# Calculated mean nearest-neighbour distance and transverse speed of sound of crystals of four elements

We calculated the mean nearest-neighbour distance and transverse speed of sound for 9 crystals of four elements with PET-OMAD-S in UPET, and the results are listed below.

```
crystal,mean nearest-neighbour distance (Å),transverse speed of sound (km/s)
NaLiSiH6 (F-43m),1.7389,4.35
ScAlGaN3 (I4mm),2.0287,5.35
AlGaPN (P3m1),2.0353,3.57
Zr2Hf2TiN5 (I4mm),2.1843,3.84
BeCdSeS (Pmm2),2.2719,2.47
AlGa3In8P12 (P1),2.4378,2.72
Al3GaIn8P12 (P1),2.4390,2.80
Ga3In5Sb5P3 (Pm),2.5602,2.05
BaSrMg4Sb4 (C2/m),2.9717,2.35
```

The highest transverse speed of sound belongs to ScAlGaN3 (5.35 km/s), and the lowest to Ga3In5Sb5P3 (2.05 km/s). The transverse speed of sound and the mean nearest-neighbour distance tend to move in opposite directions: where the transverse speed of sound is higher, the mean nearest-neighbour distance is mostly smaller.

The trend is not followed by Al3GaIn8P12 and BeCdSeS. The transverse speed of sound of Al3GaIn8P12 is higher (2.80 km/s, against 2.47 km/s for BeCdSeS), while the mean nearest-neighbour distance of Al3GaIn8P12, at 2.4390 Å, is larger than the 2.2719 Å of BeCdSeS. On average, the transverse speed of sound is 4.25 km/s for the 3 crystals that contain nitrogen and 2.79 km/s for the remaining ones.